**Defect formation energy, outward shift of the neighbours and maximum shift of a host atom: results for boron vacancies**

For 16 boron vacancies, defect formation energy, outward shift of the neighbours and maximum shift of a host atom were calculated with SevenNet-l3i5 using SevenNet. The results are listed below.

```
crystal,crystal structure,defect,defect formation energy (eV),mean outward shift of neighbours (Å),max. shift of a host atom (Å)
BPO4,I-4,"B vacancy, cell of 29 atoms",11.14,0.06,0.3
BN,zinc blende,"B vacancy, cell of 53 atoms",7.58,0.08,0.1
Al3GaB2N6,Cm,"B vacancy (site 2 of 2), cell of 35 atoms",5.65,0.34,0.4
B6PN5,R3,"B vacancy (site 4 of 4), cell of 47 atoms",3.31,0.25,0.3
B4C,R-3m,"B vacancy (next to 6 B), cell of 59 atoms",2.90,0.03,0.2
B6P,R-3m,"B vacancy (next to 5 B and 1 P), cell of 27 atoms",2.77,-0.04,0.1
BaB6,R-3m,"B vacancy, +3% biaxial strain in the (111) plane, cell of 27 atoms",2.14,0.12,0.2
HfB2,P6/mmm,"B vacancy, cell of 23 atoms",2.03,0.08,0.1
CeB6,Pm-3m,"B vacancy, cell of 27 atoms",1.66,-0.01,0.0
B2AsP,P-4m2,"B vacancy, cell of 31 atoms",1.54,-0.05,0.1
Zr2HfMoB8,Pmmm,"B vacancy (site 1 of 2), cell of 23 atoms",1.52,0.07,0.1
Ni2B,I4/mcm,"B vacancy, cell of 23 atoms",1.06,0.00,0.0
B2SbAs,R3m,"B vacancy (next to 3 As and 1 Sb), cell of 31 atoms",0.95,-0.03,0.1
FeCo2NiB4,Amm2,"B vacancy (next to 2 B, 4 Co and 3 Ni), cell of 23 atoms",0.86,0.00,0.1
MnB2,P6/mmm,"B vacancy, cell of 23 atoms",-0.03,-0.08,0.1
GaBP2,R3m,"B vacancy, cell of 27 atoms",-0.84,-0.28,1.7
```

Outward shift of the neighbours and defect formation energy tend to rise together: where outward shift of the neighbours is larger, defect formation energy is usually higher. The B vacancy in Zr2HfMoB8 and the B vacancy in B6P do not fit this pattern. Outward shift of the neighbours is larger for the B vacancy in Zr2HfMoB8 (0.07 Å against -0.04 Å), while its defect formation energy is lower (1.52 eV against 2.77 eV). Of the crystals, 3 contain nitrogen. Their outward shift of the neighbours averages 0.22 Å, against -0.01 Å for the remainder. Of all entries, the B vacancy in Al3GaB2N6 shows the largest outward shift of the neighbours and the B vacancy in GaBP2 the smallest: 0.34 Å against -0.28 Å.

The defects are neutral. Their energies are for atoms exchanged with the pure elements.